# Point defects in crystals that contain gallium: calculated distance to the site's neighbours, substitution energy and change in volume per atom

For 9 point defects in crystals that contain gallium, the distance to the site's neighbours, substitution energy and change in volume per atom listed in the table are results of calculations carried out with GPAW 26.7.0 at the PBE+D3(BJ) level.

| crystal | crystal structure | defect | mean distance to neighbours (Å) | substitution energy (eV) | change in volume (%) |
|---|---|---|---|---|---|
| Ga2In2TeSe3 | P3m1 | Mn-doped, cell of 32 atoms | 2.474 | 0.934 | -1.431 |
| Ga4Te3Se | P3m1 | Bi-doped, cell of 32 atoms | 2.698 | 1.484 | 1.123 |
| Ga4TeSe2S | P3m1 | Sb-doped, cell of 32 atoms | 2.651 | 0.997 | -0.764 |
| GaInSe2 | P-6m2 | Cd-doped, cell of 32 atoms | 2.607 | 0.756 | 0.023 |
| Ga3InS4 | P3m1 | Cl-doped, cell of 32 atoms | 2.737 | 0.537 | 0.395 |
| Ga3InSe4 | P3m1 | Bi-doped, cell of 32 atoms | 2.683 | 2.030 | 1.186 |
| GaSe | P-6m2 | Cd-doped, cell of 32 atoms | 2.588 | 1.093 | 0.148 |
| GaTe | P6_3/mmc | Ge-doped, cell of 32 atoms | 2.690 | 1.049 | 0.017 |
| Ga2SeS | P-6m2 | I-doped, cell of 32 atoms | 2.851 | 1.500 | 2.750 |

Mn-doped Ga2In2TeSe3 has the smallest distance to the site's neighbours in the table, 2.474 Å, whereas that of I-doped Ga2SeS, 2.851 Å, is the largest. The data suggest that the change in volume per atom is generally larger in crystals whose distance to the site's neighbours is larger. One departure from the trend concerns Sb-doped Ga4TeSe2S and Cd-doped GaSe. Although the distance to the site's neighbours of Sb-doped Ga4TeSe2S is larger, at 2.651 Å compared with 2.588 Å, its change in volume per atom is smaller, -0.764 % against 0.148 %. The 3 crystals that contain sulfur have a mean distance to the site's neighbours of 2.746 Å, compared with 2.623 Å for the remainder.

Throughout, the defects are taken to be neutral, and their energies are referred to the pure elements with which atoms are exchanged.